Maximum shift of a host atom, outward shift of the neighbours and defect formation energy in a set of point defects in crystals that contain molybdenum

This table gives calculated values of the maximum shift of a host atom, outward shift of the neighbours and defect formation energy for 11 point defects in crystals that contain molybdenum, with every calculation done in UPET at the PET-MAD-S 1.6 level.

| crystal | crystal structure | defect | max. shift of a host atom (Å) | mean outward shift of neighbours (Å) | defect formation energy (eV) |
|---|---|---|---|---|---|
| Zr4MoC5 | R-3m | Mo-on-Zr antisite (site 1 of 2), cell of 30 atoms | 0.240 | -0.045 | 2.09 |
| WMo2Si6 | C222 | Si vacancy (next to 4 Mo, 5 Si and 1 W), cell of 35 atoms | 0.175 | -0.049 | 0.66 |
| NbPd2MoSi2 | Pmn2_1 | Si vacancy (next to 2 Mo, 3 Nb and 4 Pd), cell of 23 atoms | 0.168 | -0.044 | 2.39 |
| TiPd2MoSi4 | P4/mmm | Ti vacancy, cell of 31 atoms | 0.108 | -0.060 | 1.86 |
| TiNb2Mo4 | Fmm2 | Ti vacancy, cell of 27 atoms | 0.088 | -0.015 | 2.83 |
| TaWMoSi6 | Cm | W-on-Si antisite (next to 2 Mo, 5 Si and 3 Ta), cell of 27 atoms | 0.056 | 0.028 | 2.48 |
| NiMoP2 | P6_3/mmc | P-on-Mo antisite, cell of 32 atoms | 0.050 | 0.013 | 3.52 |
| W2Mo3 | C2/m | Mo vacancy (site 1 of 2), cell of 24 atoms | 0.041 | -0.018 | 3.10 |
| TiNb2Mo2N5 | P3m1 | Ti-on-Mo antisite (site 1 of 2), cell of 40 atoms | 0.018 | 0.016 | -3.67 |
| WMoN2 | P6_3/mmc | Mo-on-W antisite, cell of 32 atoms | 0.012 | 0.012 | -0.59 |
| WMo8 | I4/mmm | W-on-Mo antisite (next to 8 Mo), cell of 27 atoms | 0.005 | 0.000 | -0.01 |

Of all the crystals in the table, the Mo-on-Zr antisite in Zr4MoC5 has the largest maximum shift of a host atom at 0.240 Å, while the W-on-Mo antisite in WMo8 has the smallest maximum shift of a host atom at 0.005 Å. Crystals with a larger outward shift of the neighbours tend to have a smaller maximum shift of a host atom, although this is a general tendency and not a strict rule. The W-on-Si antisite in TaWMoSi6 does not follow this trend, however: its outward shift of the neighbours is larger than that of the W-on-Mo antisite in WMo8 (0.028 Å against 0.000 Å), yet its maximum shift of a host atom, 0.056 Å, is larger than the 0.005 Å of the W-on-Mo antisite in WMo8. Here the defects are neutral, with energies calculated for the exchange of atoms with the pure elements.